**Distance to the site's neighbours and change in volume per atom across a set of point defects in crystals that contain barium**

Using r2SCAN+D3(BJ) calculations run in the unnamed plane-wave code, the distance to the site's neighbours and change in volume per atom were determined for 8 point defects in crystals that contain barium. The results are shown below.

```
crystal	crystal structure	defect	mean distance to neighbours (Å)	change in volume (%)
BaTe	CsCl type	Br-doped, cell of 32 atoms	3.696	-0.869
Ba3TiTa2O9	P-3m1	S-doped, cell of 45 atoms	2.329	2.561
Ba2MgGa7	P-4m2	Sn-doped, cell of 40 atoms	2.762	0.596
ThBaBr6	Pmma	La-doped, cell of 32 atoms	3.160	0.700
BaGeB2O6	R-3	25% Al	1.765	4.200
BaAu2SnS4	C222_1	Bi-doped, cell of 32 atoms	2.660	0.336
BaMgAgGe2	I-4m2	Zn-doped, cell of 45 atoms	2.696	0.089
BaSi2	P4_332	Ga-doped, cell of 24 atoms	2.500	0.604
```

Of the crystals listed, BaGeB2O6 with 25% Al has the largest change in volume per atom (4.200 %), while the smallest change in volume per atom belongs to Br-doped BaTe (-0.869 %). In these crystals, a larger distance to the site's neighbours generally goes along with a smaller change in volume per atom. A counterexample is provided by La-doped ThBaBr6, whose distance to the site's neighbours of 3.160 Å is larger than the 2.660 Å of Bi-doped BaAu2SnS4, while its change in volume per atom of 0.700 % is larger than that of Bi-doped BaAu2SnS4, which is 0.336 %.